The density and volume per atom of 14 crystals that contain tellurium are given below. These values come from calculations with PBE in VASP. Note on the mass column: it comes from the formula alone, not from the calculations. The volumes here come from PBE, which usually makes them slightly larger than measured. The densities are then slightly too low.

| crystal | structure | density (g/cm³) | mean atomic mass (u) | volume per atom (Å³) |
|---|---|---|---|---|
| Si3Sb2Te | P4/mmm | 2.81 | 76 | 44.8 |
| NbMo2Te6 | P-31m | 6.89 | 117 | 28.1 |
| CdTe6 | P6/mmm | 5.52 | 125 | 37.7 |
| Co2Te | antifluorite | 8.68 | 82 | 15.7 |
| Na3SbTe3 | P2_13 | 4.20 | 82 | 32.4 |
| NaScTe2 | Cmmm | 2.39 | 81 | 56.1 |
| OsTe | P4/mmm | 14.34 | 159 | 18.4 |
| Hf2TiTe5 | F-43m | 4.00 | 130 | 54.1 |
| Ba3TeC3 | Pm-3m | 3.59 | 82 | 38.0 |
| BeTe | P4_12_12 | 4.98 | 68 | 22.8 |
| TiSnTe3 | R-3m | 5.86 | 110 | 31.1 |
| Te3O | ReO3 type | 5.87 | 100 | 28.2 |
| Y2Te | I4/mmm | 5.83 | 102 | 29.0 |
| NbTe | P1 | 8.35 | 110 | 21.9 |

The density ranges from 2.39 g/cm³ for NaScTe2 to 14.34 g/cm³ for OsTe. So OsTe has the highest value, and NaScTe2 has the lowest. The volume per atom and the density are roughly opposed here. A larger volume per atom generally comes with a lower density. An exception to the trend: TiSnTe3 has a larger volume per atom than BeTe (31.1 Å³ against 22.8 Å³), but a higher density (5.86 g/cm³ against 4.98 g/cm³). The atoms of TiSnTe3 are heavier on average, 110 u against 68 u for BeTe. This is why TiSnTe3 is the denser crystal. Its larger volume per atom is not enough to change that. Density depends only on these two quantities.